# Shear modulus, elastic constant C12, formation energy and elastic constant C44 for a set of crystals of three elements

Listed are 9 crystals of three elements and their shear modulus, elastic constant C12, formation energy and elastic constant C44. The calculations used SOGGA11 and were carried out in VASP.

| crystal | structure | shear modulus (GPa) | C12 (GPa) | formation energy (eV/atom) | C44 (GPa) |
|---|---|---|---|---|---|
| Ba2AuP | Heusler | 19.46 | 8 | −0.8415 | 14.24 |
| Sr2AuP | Heusler | 24.69 | 11 | −0.8290 | 17.78 |
| Ca2AuP | Heusler | 29.58 | 15 | −0.8869 | 21.16 |
| Mg3BN3 | P4/mmm | 42.40 | 32 | −0.6914 | 12.84 |
| ZnSnAs2 | I-42d | 24.86 | 52 | −0.1301 | 33.92 |
| ZnGeAs2 | I-42d | 30.89 | 56 | −0.0768 | 41.49 |
| V2SnC | P6_3/mmc | 69.75 | 70 | −0.5584 | 69.38 |
| ScInN2 | P4/nmm | 131.71 | 81 | −0.7325 | 144.09 |
| RuSbO3 | R3c | 62.66 | 206 | −0.4783 | 101.82 |

The elastic constant C12 ranges from 8 GPa for Ba2AuP to 206 GPa for RuSbO3. The elastic constant C12 mostly follows the elastic constant C44. A higher elastic constant C44 usually comes with a higher elastic constant C12.

Compare Sr2AuP with Mg3BN3. With 17.78 GPa against 12.84 GPa, Sr2AuP has the higher elastic constant C44. Its elastic constant C12, however, is lower, at 11 GPa against 32 GPa. The mean elastic constant C12 is 11 GPa for the 3 crystals that contain phosphorus and 83 GPa for all others. Consider Ca2AuP 15 GPa, Sr2AuP 11 GPa, Ba2AuP 8 GPa. Each step down the group brings a fall in the elastic constant C12.